For 11 films that contain carbon, the band gap, ionisation energy and electron affinity were calculated with PBE0@PBE using GPAW 26.7.0, and the results are collected in the following table. The geometries were taken from an earlier relaxation with PBE.

```
crystal         crystal structure             film  band gap (eV)  ionisation energy (eV)  electron affinity (eV)
SiCO4(010)                     Cc            3.9 Å            8.7                    10.0                    1.29
Li2CO3(001)                  C2/c            5.8 Å            7.4                     7.8                    0.46
Si2CN4(100)                  Aea2            5.5 Å            5.7                     7.7                    2.00
SrCO3(110)                   Pnma            5.6 Å            6.0                     7.7                    1.66
SiC(11-20)               wurtzite  4.6 Å, H-capped            5.4                     6.5                    1.11
Na4ZrCO6(100)                  C2           14.0 Å            5.1                     6.1                    0.99
Li2CN2(100)                I4/mmm            5.6 Å            5.1                     6.1                    0.98
SiC3(11-20)                   R3m            5.7 Å            1.9                     5.9                    4.02
LiBC(11-20)              P6_3/mmc            8.2 Å            2.4                     5.2                    2.79
TaGaC2(11-20)                 R3m            3.4 Å            2.3                     5.0                    2.65
ZrCdSeC(11-20)               P3m1            4.0 Å            2.9                     5.0                    2.09
```

Sorting the crystals by band gap reveals a general tendency for the ionisation energy to be higher where the band gap is larger. Comparing ZrCdSeC(11-20) with SiC3(11-20) shows a departure from the tendency: ZrCdSeC(11-20) has the larger band gap (2.9 eV versus 1.9 eV) but the lower ionisation energy (5.0 eV versus 5.9 eV). For the 4 crystals that contain oxygen, the band gap averages 6.8 eV. The remaining entries average 3.7 eV.